Table of substitution energy and density of states near the Fermi level for platinum-doped crystals

This table lists the substitution energy and density of states near the Fermi level of 11 platinum-doped crystals, which I calculated with PBE in GPAW 26.7.0.

| crystal | crystal structure | defect | substitution energy (eV) | DOS within 0.4 eV of the Fermi level (states/eV per atom) |
|---|---|---|---|---|
| CoNiSi4 | R-3m | Pt-doped, cell of 24 atoms | 0.54 | 0.21 |
| PdPb2 | I4/mcm | Pt-doped, cell of 24 atoms | 0.16 | 0.48 |
| Co2Ni3Si10 | Immm | Pt-doped, cell of 30 atoms | 0.06 | 0.19 |
| Li3Au | Fm-3m | Pt-doped, cell of 32 atoms | -0.02 | 0.32 |
| Co | fcc | Pt-doped, cell of 27 atoms | -0.10 | 1.12 |
| Cu3Pd | Cu3Au type | Pt-doped, cell of 32 atoms | -0.14 | 0.37 |
| PdSbTe | P2_13 | Pt-doped, cell of 24 atoms | -0.14 | 0.45 |
| AlNi | CsCl type | Pt-doped, cell of 32 atoms | -0.47 | 0.43 |
| Cu | fcc | Pt-doped, cell of 27 atoms | -0.66 | 0.28 |
| ScAuGe | P6_3mc | Pt-doped, cell of 36 atoms | -1.13 | 0.20 |
| ScCu2 | I4/mmm | Pt-doped, cell of 27 atoms | -1.55 | 0.42 |

In this table I see no clear relation between the substitution energy and the density of states near the Fermi level. In this table Pt-doped Co reaches the highest density of states near the Fermi level, 1.12 states/eV per atom, while Pt-doped Co2Ni3Si10 has the lowest density of states near the Fermi level, 0.19 states/eV per atom.

I treat every defect as neutral, and the energies are given for exchange of atoms with the pure elements.